This memo covers 8 crystals that contain manganese. Their volume per atom, maximum atomic spin moment and density were calculated with SIESTA 5.4.2 using optB88-vdW, and the results are tabulated below.

```
crystal,structure,volume per atom (Å³),max. spin moment of an atom (μB),density (g/cm³)
MnCl2,R-3m,22.6,4.62,3.089
MnCl2,C2/m,22.5,4.58,3.095
MnCdSeS,Cm,25.7,4.50,4.494
MnBi2Te4,R-3m,32.9,4.36,7.088
Mn2TeSe,P-6m2,21.5,4.19,6.110
MnPd,CsCl type,15.1,3.94,8.851
Mn3SnO,P-4m2,14.5,3.78,6.861
HfMnB,P-62m,12.3,1.52,10.949
```

At the top of the range for maximum atomic spin moment is MnCl2 (R-3m), with 4.62 μB. At the bottom is HfMnB, with 1.52 μB. There is a general tendency for the density to be lower where the maximum atomic spin moment is larger. This does not hold for every pair. MnBi2Te4 has the larger maximum atomic spin moment (4.36 μB against 4.19 μB for Mn2TeSe), yet its density is higher: 7.088 g/cm³ against 6.110 g/cm³.